We calculated Young's modulus, longitudinal speed of sound and Poisson's ratio for 11 crystals that contain gallium with MACE-MPA-0, running MACE 0.3.16. The values follow.

\begin{tabular}{lrrrr}
\hline
crystal & structure & Young's modulus (GPa) & longitudinal speed of sound (km/s) & Poisson's ratio \\
\hline
Ga3AlN4 & P3m1 & 253.27 & 7.49 & 0.237 \\
Nd2AlGaO6 & R-3 & 234.41 & 6.55 & 0.284 \\
ScGa2InO6 & Imm2 & 188.69 & 6.82 & 0.309 \\
Sc4Ga2Ge3O15 & Cc & 154.23 & 7.07 & 0.311 \\
MnGa2O4 & spinel & 151.73 & 6.60 & 0.343 \\
AlGa2In2P5 & R3m & 94.61 & 5.62 & 0.293 \\
Sc2AlGa3P3N3 & Cm & 92.97 & 5.80 & 0.319 \\
GaIn2AsN2 & Imm2 & 89.02 & 4.68 & 0.337 \\
Al2Ga5InAs8 & Cm & 79.43 & 4.72 & 0.298 \\
Sc2GaInS6 & P-6m2 & 56.60 & 5.49 & 0.378 \\
AlGaSe3 & R3c & 56.04 & 4.20 & 0.352 \\
\hline
\end{tabular}

Ga3AlN4 has the highest Young's modulus in the table, 253.27 GPa. The lowest belongs to AlGaSe3, with 56.04 GPa. Where the longitudinal speed of sound is higher, the Young's modulus is mostly higher too.

An exception is Sc4Ga2Ge3O15. Its longitudinal speed of sound, 7.07 km/s, is higher than that of Nd2AlGaO6, 6.55 km/s, but its Young's modulus, 154.23 GPa, is lower than the 234.41 GPa of Nd2AlGaO6. Mean Young's modulus: 182.26 GPa for the 4 crystals that contain oxygen, 103.13 GPa for the others. The longitudinal speed of sound hardly separates Nd2AlGaO6 (6.55 km/s) from MnGa2O4 (6.60 km/s). Their Young's moduli, 234.41 GPa and 151.73 GPa, are clearly apart.